### The volume per atom and minimum direct gap of crystals of two elements

Calculations with vdW-DF-C09 in SIESTA provide the volume per atom and minimum direct gap of the 11 crystals of two elements gathered in the table below.

| crystal | volume per atom (Å³) | minimum direct gap (eV) |
|---|---|---|
| BN (NiAs type) | 5.4 | 5.099 |
| GaAs (wurtzite) | 23.4 | 0.241 |
| AlN (zinc blende) | 10.6 | 4.180 |
| Li3As (Fm-3m) | 14.5 | 2.317 |
| Mg2Si (antifluorite) | 21.5 | 1.923 |
| GaSe (P6_3/mmc) | 24.4 | 0.772 |
| CdF2 (fluorite) | 13.2 | 3.435 |
| GaAs (zinc blende) | 23.3 | 0.254 |
| GaCl (R-3m) | 24.5 | 2.059 |
| TiO2 (P2_1/c) | 9.6 | 2.211 |
| Li3Bi (P6_3/mmc) | 21.3 | 0.825 |

The volume per atom and the minimum direct gap tend to run in opposite directions: where the volume per atom is larger, the minimum direct gap is mostly smaller. The tendency does not hold everywhere. Compared with GaAs (zinc blende), GaCl has the larger volume per atom (24.5 Å³ against 23.3 Å³) but a minimum direct gap that is larger, 2.059 eV against 0.254 eV.